### Crystals of space group Pmm2: computed minimum optical phonon frequency and Poisson's ratio

For 16 crystals of space group Pmm2 we compute the minimum optical phonon frequency and Poisson's ratio with PET-OMat-S in UPET. The table gives the values.

\begin{tabular}{lrr}
\hline
crystal & min. optical phonon at Γ (cm⁻¹) & Poisson's ratio \\
\hline
TiAlNi6 & 127 & 0.3389 \\
TiTaPb2O6 & 13 & 0.2909 \\
Ti3NbSi4 & 103 & 0.2950 \\
Si3Sn4Pb & 30 & 0.2980 \\
MnFeNi5Pd & 131 & 0.2777 \\
Ge7Pb & 39 & 0.2377 \\
Fe2CoPt & 71 & 0.2854 \\
CaMgAsCl & 65 & 0.2393 \\
ScCuTeS & 87 & 0.2384 \\
TaVN2 & 240 & 0.2250 \\
MgCdSeS & 64 & 0.3471 \\
GaTlAsP & 43 & 0.2725 \\
ZnFeNiAu & 80 & 0.3690 \\
ZrNbCN & 106 & 0.3058 \\
VMoN2 & 224 & 0.2665 \\
Cu4AuPd3 & 61 & 0.3610 \\
\hline
\end{tabular}

We find no clear connection between the minimum optical phonon frequency and the Poisson's ratio here. For the 3 crystals that contain nickel, the mean Poisson's ratio is 0.3285, compared with 0.2817 for the rest. These calculations do not show whether all of these crystals can be made, and some of them exist only on paper.